**Density of states near the Fermi level and mean nearest-neighbour distance for films with (110) faces**

Calculated values of density of states near the Fermi level and mean nearest-neighbour distance for 11 films with (110) faces follow. Method: PBEsol. Program: VASP 6.6.1.

```
crystal          crystal structure                     film  DOS within 0.2 eV of the Fermi level (states/eV per atom)  mean nearest-neighbour distance (Å)
TiAl(110)                   P4/mmm                    7.9 Å                                                       1.07                                 2.76
Ni2PtMo3(110)                    –  11 Å, Pt at the surface                                                       1.05                                 2.59
ScTiFe2Sb2(110)                  –   8 Å, Sc at the surface                                                       1.03                                 2.48
TaVRu2(110)                 P4/mmm                    6.2 Å                                                       1.03                                 2.56
TaAlRu2(110)                P4/mmm                    4.4 Å                                                       0.93                                 2.55
NbInNi2(110)                P4/mmm                    8.9 Å                                                       0.62                                 2.51
TiNbCN(110)                 P4/mmm                    8.7 Å                                                       0.40                                 2.08
Al(110)                        fcc                    7.1 Å                                                       0.40                                 2.77
ZrTaC2(110)                 P4/mmm                    6.8 Å                                                       0.28                                 2.22
InB2N3(110)                      –   8 Å, In at the surface                                                       0.26                                 1.66
InN(110)                 rock salt                    6.6 Å                                                       0.19                                 2.21
```

The density of states near the Fermi level is highest for TiAl(110) and lowest for InN(110), at 1.07 states/eV per atom and 0.19 states/eV per atom. Crystals with a larger mean nearest-neighbour distance mostly have a higher density of states near the Fermi level.

Against this, Al(110) has a larger mean nearest-neighbour distance than ScTiFe2Sb2(110) (2.77 Å against 2.48 Å) but a lower density of states near the Fermi level (0.40 states/eV per atom against 1.03 states/eV per atom). Of the crystals, 3 contain nitrogen. Their mean density of states near the Fermi level is 0.28 states/eV per atom, against 0.80 states/eV per atom for the rest. With almost equal mean nearest-neighbour distance, 2.48 Å for ScTiFe2Sb2(110) and 2.51 Å for NbInNi2(110), the two differ clearly in density of states near the Fermi level: 1.03 states/eV per atom against 0.62 states/eV per atom.